Data on transverse speed of sound and elastic constant C44 for crystals of three elements

Calculations with PET-MAD-S 1.6 in UPET supplied the transverse speed of sound and elastic constant C44 shown here for 18 crystals of three elements.

| crystal | structure | transverse speed of sound (km/s) | C44 (GPa) |
|---|---|---|---|
| HfGe5N8 | R-3m | 4.5 | 140 |
| Ti4CN2 | I-4m2 | 5.3 | 137 |
| Hf2AsP | P6_3/mmc | 2.8 | 127 |
| ZrHfB2 | P4/mmm | 3.4 | 81 |
| ScInO3 | P6_3/mmc | 3.4 | 66 |
| Al3GaPd4 | R3 | 2.8 | 63 |
| Zn4SO7 | F-43m | 2.6 | 55 |
| Zn5Se4S | I-4m2 | 2.5 | 42 |
| In2AsP | I-42d | 2.3 | 37 |
| Al3SbAs2 | P3m1 | 3.0 | 31 |
| SrLiN | P4_2/mmc | 3.0 | 26 |
| SrHfBr2 | P-3m1 | 2.0 | 24 |
| Ga3InSb4 | P3m1 | 2.2 | 22 |
| MgHg4S5 | I-4 | 1.4 | 21 |
| Ca3AsBr3 | Pm-3m | 2.7 | 19 |
| KClF2 | R-3m | 1.8 | 13 |
| CsRbCl2 | R-3m | 1.6 | 13 |
| ZnCd4Te5 | R3m | 1.5 | 11 |

Ti4CN2 has the highest transverse speed of sound in the table, at 5.3 km/s, and MgHg4S5 the lowest, at 1.4 km/s. As a rule, though not always, the entries with a higher elastic constant C44 also show a higher transverse speed of sound. Zn4SO7 and SrLiN run against this tendency: Zn4SO7 has the higher elastic constant C44 of the two (55 GPa against 26 GPa), yet its transverse speed of sound is lower (2.6 km/s against 3.0 km/s). The 3 crystals that contain nitrogen have a mean transverse speed of sound of 4.3 km/s, the others one of 2.4 km/s.